## Computed distance to the site's neighbours and change in volume per atom in a set of point defects in crystals that contain gold

The following values of distance to the site's neighbours and change in volume per atom were obtained by calculation for 12 point defects in crystals that contain gold. All calculations used PET-OMat-S as implemented in UPET.

<table>
<tr><th>crystal</th><th>crystal structure</th><th>defect</th><th>mean distance to neighbours (Å)</th><th>change in volume (%)</th></tr>
<tr><td>Li2AlAuAs2</td><td>R3m</td><td>12.5% Cd</td><td>3.047</td><td>4.2</td></tr>
<tr><td>BaAuAs</td><td>P6_3/mmc</td><td>Ca-doped, cell of 24 atoms</td><td>3.433</td><td>-2.2</td></tr>
<tr><td>NbAu2</td><td>P6/mmm</td><td>5.56% Pt</td><td>2.861</td><td>-0.4</td></tr>
<tr><td>Au5Sn</td><td>R32</td><td>12.5% Pt</td><td>2.929</td><td>-1.0</td></tr>
<tr><td>MnAuSn</td><td>half-Heusler</td><td>25% Zn</td><td>2.770</td><td>0.4</td></tr>
<tr><td>AuSn</td><td>NiAs type</td><td>12.5% Y</td><td>2.974</td><td>1.6</td></tr>
<tr><td>Na3AuS2</td><td>R-3c</td><td>Zn-doped, cell of 24 atoms</td><td>2.151</td><td>0.7</td></tr>
<tr><td>Ni7Au</td><td>Fm-3m</td><td>Co-doped, cell of 32 atoms</td><td>2.463</td><td>-2.0</td></tr>
<tr><td>YCu4Au</td><td>F-43m</td><td>Hf-doped, cell of 24 atoms</td><td>2.917</td><td>-1.9</td></tr>
<tr><td>CuAuSn2</td><td>P3m1</td><td>5.56% In</td><td>2.815</td><td>-0.2</td></tr>
<tr><td>Na5AuSO2</td><td>P4/mmm</td><td>Zn-doped, cell of 36 atoms</td><td>1.806</td><td>-0.1</td></tr>
<tr><td>Au4Ru</td><td>R-3m</td><td>14.3% Pt, +1.5% biaxial strain in the (0001) plane</td><td>2.941</td><td>0.4</td></tr>
</table>

Among these crystals the distance to the site's neighbours is largest for Ca-doped BaAuAs (3.433 Å) and smallest for Zn-doped Na5AuSO2 (1.806 Å). No clear connection between the change in volume per atom and the distance to the site's neighbours is apparent in these data.